Calculated maximum atomic spin moment, mean nearest-neighbour distance and formation energy for crystals that contain iron

Below you will find 14 crystals that contain iron. Their maximum atomic spin moment, mean nearest-neighbour distance and formation energy were calculated with PBEsol, and the unnamed code was the program used. Only the mean atomic mass is not calculated here. It is simply derived from the formula of each crystal.

```
crystal      structure  max. spin moment of an atom (μB)  mean nearest-neighbour distance (Å)  formation energy (eV/atom)  mean atomic mass (u)
LiZr2FeO6         Amm2                             3.521                                1.940                     -2.3777                  34.1
RbFeF4          P4/mmm                             3.755                                2.098                     -2.4148                  36.2
MnFe5             C2/m                             2.096                                2.406                      0.0416                  55.7
Fe7Co4Ni3           Pm                             2.529                                2.461                      0.0168                  57.3
Fe2Co4Ni          C2/m                             2.501                                2.442                      0.0327                  58.0
YFeAsO          P4/nmm                             0.183                                2.255                     -1.8831                  58.9
Fe3Co10Pt         P3m1                             2.352                                2.447                      0.0791                  68.0
Fe3Se4            C2/m                             1.142                                2.342                     -0.3036                  69.1
Fe3Sn            Fm-3m                             2.587                                2.561                      0.0578                  71.6
Fe3CoNi4Pd4       Pmm2                             3.086                                2.551                     -0.0349                  73.9
FeCo6Pt           Cmcm                             2.608                                2.467                      0.0056                  75.6
LaTbFe3Co          R3m                             5.743                                2.652                     -0.0250                  87.4
Mn3FeNi7Pt5         P2                             3.367                                2.533                     -0.1932                 100.4
MnFePt6          Fm-3m                             3.690                                2.734                     -0.2512                 160.2
```

As a general pattern, the mean atomic mass tends to be higher where the mean nearest-neighbour distance is larger. Some crystals may not follow it. Exceptions do occur, such as Fe7Co4Ni3 compared with Fe3Se4. With 2.461 Å against 2.342 Å, Fe7Co4Ni3 has the larger mean nearest-neighbour distance, but its mean atomic mass (57.3 u) is lower than that of Fe3Se4 (69.1 u). Another counterexample comes from MnFe5 and YFeAsO. If you look at the mean nearest-neighbour distance, MnFe5 has the larger value (2.406 Å against 2.255 Å). Now look at the mean atomic mass. Here MnFe5 has 55.7 u and YFeAsO has 58.9 u, so the mean atomic mass of MnFe5 is lower than that of YFeAsO. Among these crystals, MnFePt6 has the largest mean nearest-neighbour distance (2.734 Å). The smallest value, 1.940 Å, is found for LiZr2FeO6.